The table below lists the surface energy, minimum direct gap and ionisation energy of 9 films with (11-20) faces that contain selenium, calculated with PBEsol in Quantum ESPRESSO 7.5.

| crystal | crystal structure | film | surface energy (J/m²) | minimum direct gap (eV) | ionisation energy (eV) |
|---|---|---|---|---|---|
| Pb2SeS(11-20) | P3m1 | 5.0 Å | 0.192 | 1.76 | 4.518 |
| ZnCdHgSe3(11-20) | P3m1 | 4.2 Å | 0.229 | 1.70 | 5.638 |
| CdHgSeS(11-20) | R3m | 4.2 Å | 0.230 | 1.49 | 5.595 |
| GePb4Te4Se(11-20) | R3m | 4.4 Å | 0.251 | 0.97 | 4.704 |
| MgHgTeSe(11-20) | R3m | 11.1 Å | 0.265 | 0.98 | 5.364 |
| InCuSe2(11-20) | P3m1 | 4.1 Å | 0.305 | 1.03 | 5.054 |
| Zn5Te4Se(11-20) | R3m | 8.5 Å | 0.315 | 1.75 | 5.268 |
| Ge4SnTe4Se(11-20) | R3m | 6.3 Å | 0.453 | 0.47 | 4.720 |
| Mg3ZnSe4(11-20) | R-3m | 9.6 Å | 0.724 | 0.74 | 4.899 |

At the two ends of the range in ionisation energy are Pb2SeS(11-20), with 4.518 eV, and ZnCdHgSe3(11-20), with 5.638 eV. For the crystals listed, the ionisation energy gives no reliable indication of the minimum direct gap. Dividing the table into the 3 crystals that contain mercury and the remainder gives mean ionisation energies of 5.532 eV and 4.861 eV, respectively.